A survey of volume per atom, minimum optical phonon frequency and formation energy in crystals that contain nickel

The table below lists the calculated volume per atom, minimum optical phonon frequency and formation energy of 7 crystals that contain nickel. All values were obtained with SevenNet-l3i5 in SevenNet.

```
crystal            volume per atom (Å³)  min. optical phonon at Γ (cm⁻¹)  formation energy (eV/atom)
Ni3Sn2Sb (P6/mmm)                17.906                              -31                     -0.1872
Ta3Al4Ni2 (C222)                 15.523                              -64                     -0.1567
NiCuAgPt (Pmmm)                  14.115                              -56                      0.0391
Al4CoNiPt2 (Pm)                  13.460                               84                     -0.8127
Ni2Pt (I4/mmm)                   12.718                              112                     -0.0409
Ni4Si3Ge (Pm)                    12.509                              121                     -0.4616
Co2Ni2Si3Ge (Pm)                 12.319                              136                     -0.4631
```

Broadly speaking, volume per atom and minimum optical phonon frequency move in opposite directions in this table. One departure from the rule concerns Ni3Sn2Sb and Ta3Al4Ni2. Although Ni3Sn2Sb has the larger volume per atom (17.906 Å³, compared with 15.523 Å³), its minimum optical phonon frequency of -31 cm⁻¹ is higher than the -64 cm⁻¹ of Ta3Al4Ni2. The phonon frequencies in the table follow the usual convention, in which an imaginary frequency is written as a negative number. Any such value signals that the structure cannot remain stable in this form.